### Point defects in crystals that contain zinc compared by maximum gap near the Fermi level and defect formation energy

For 18 point defects in crystals that contain zinc, the maximum gap near the Fermi level and defect formation energy were computed at the PBE level with GPAW 26.7.0. The table gives the results.

| crystal | crystal structure | defect | max. gap near the Fermi level (eV) | defect formation energy (eV) |
|---|---|---|---|---|
| Mg2ZnAsP | P3m1 | P vacancy, cell of 29 atoms | 0.61 | 2.7 |
| ZnAl2S4 | spinel | F interstitial, cell of 29 atoms | 2.35 | -0.2 |
| Zn4TeSeS2 | Pm | Zn-on-Te antisite, cell of 32 atoms | 0.70 | 2.8 |
| MgZn3Cd2O6 | P3m1 | O vacancy (site 2 of 6), cell of 35 atoms | 0.69 | 3.3 |
| Mg3ZnF8 | Pmmm | Zn-on-Mg antisite (site 2 of 3), cell of 36 atoms | 5.17 | 3.7 |
| Zn3Te2Se | Cmc2_1 | Te vacancy (site 2 of 2), cell of 23 atoms | 1.12 | 2.9 |
| Zn5Se2S3 | Cm | S-on-Se antisite (site 2 of 2), cell of 30 atoms | 1.41 | -0.3 |
| MgZnO2 | P3m1 | Mg-on-Zn antisite (site 2 of 4), cell of 48 atoms | 1.62 | -2.4 |
| Mg3ZnO4 | R-3m | O interstitial, cell of 33 atoms | 2.97 | 2.4 |
| Zn3Cd2S5 | R3m | Zn interstitial, cell of 31 atoms | 0.74 | 2.2 |
| MgZn3Te4 | P-43m | Zn-on-Mg antisite, cell of 32 atoms | 1.17 | 0.7 |
| ZnCd2Se2S | Imm2 | Se-on-S antisite, cell of 30 atoms | 0.70 | 0.1 |
| MgZnGeO4 | I2_12_12_1 | Ge-on-Zn antisite, cell of 28 atoms | 1.43 | 1.8 |
| Zn4Te2SeS | P3m1 | S-on-Te antisite (site 2 of 2), cell of 32 atoms | 0.36 | -0.6 |
| ZnO | wurtzite | O interstitial, cell of 37 atoms | 0.57 | 4.6 |
| Zn4CdO5 | Cm | O vacancy (site 3 of 5), cell of 29 atoms | 1.47 | 2.7 |
| Zn2CdTe3 | P3m1 | Cd-on-Te antisite (next to 1 Cd and 3 Zn), cell of 24 atoms | 0.39 | 2.8 |
| Zn2Cd4Se3S3 | P3m1 | Zn interstitial, cell of 37 atoms | 0.32 | 1.7 |

Knowing the maximum gap near the Fermi level of a crystal here says little about its defect formation energy.

The pure elements serve as the source and sink of atoms for the defect energies, and the defects carry no charge.